### Record of mean nearest-neighbour distance and formation energy for crystals of space group Pmn2_1

Below: mean nearest-neighbour distance and formation energy for 13 crystals of space group Pmn2_1, as calculated with LDA in CP2K. Unlike the other columns, the mean atomic mass followed directly from the formula.

<table>
<tr><th>crystal</th><th>mean nearest-neighbour distance (Å)</th><th>formation energy (eV/atom)</th><th>mean atomic mass (u)</th></tr>
<tr><td>Zr2SiPb</td><td>2.7198</td><td>−0.5391</td><td>104.4</td></tr>
<tr><td>InAlSb2</td><td>2.6725</td><td>−0.1339</td><td>96.3</td></tr>
<tr><td>GaAlSb2</td><td>2.6263</td><td>−0.1622</td><td>85.1</td></tr>
<tr><td>In2AsP</td><td>2.5509</td><td>−0.2093</td><td>83.9</td></tr>
<tr><td>SiGe7</td><td>2.3940</td><td>0.0253</td><td>67.1</td></tr>
<tr><td>Ni4SiGe3</td><td>2.2748</td><td>−0.3589</td><td>60.1</td></tr>
<tr><td>HgSiB2C</td><td>1.8727</td><td>0.4565</td><td>52.5</td></tr>
<tr><td>Mg2TeS</td><td>2.5252</td><td>−1.0881</td><td>52.1</td></tr>
<tr><td>GeSnO4</td><td>1.9154</td><td>−1.8827</td><td>42.6</td></tr>
<tr><td>InBN2</td><td>1.6930</td><td>−0.3614</td><td>38.4</td></tr>
<tr><td>GaAlN2</td><td>1.8866</td><td>−1.2912</td><td>31.2</td></tr>
<tr><td>ZnSiB2C</td><td>1.8228</td><td>0.4564</td><td>25.4</td></tr>
<tr><td>Al2PN</td><td>2.0000</td><td>−0.9372</td><td>24.7</td></tr>
</table>

A larger mean nearest-neighbour distance tended to go with a higher mean atomic mass in this table. One case ran the other way: Al2PN, with the larger mean nearest-neighbour distance (2.0000 Å against 1.8727 Å for HgSiB2C), had a mean atomic mass of 24.7 u, lower than the 52.5 u of HgSiB2C. For Mg2TeS and Ni4SiGe3 the tendency did not hold either. The mean nearest-neighbour distance was 2.5252 Å for Mg2TeS and 2.2748 Å for Ni4SiGe3, so the mean nearest-neighbour distance of Mg2TeS was larger. The mean atomic mass was 52.1 u for Mg2TeS and 60.1 u for Ni4SiGe3, so the mean atomic mass of Mg2TeS was lower. The mean nearest-neighbour distance ranged from 1.6930 Å for InBN2 up to 2.7198 Å for Zr2SiPb.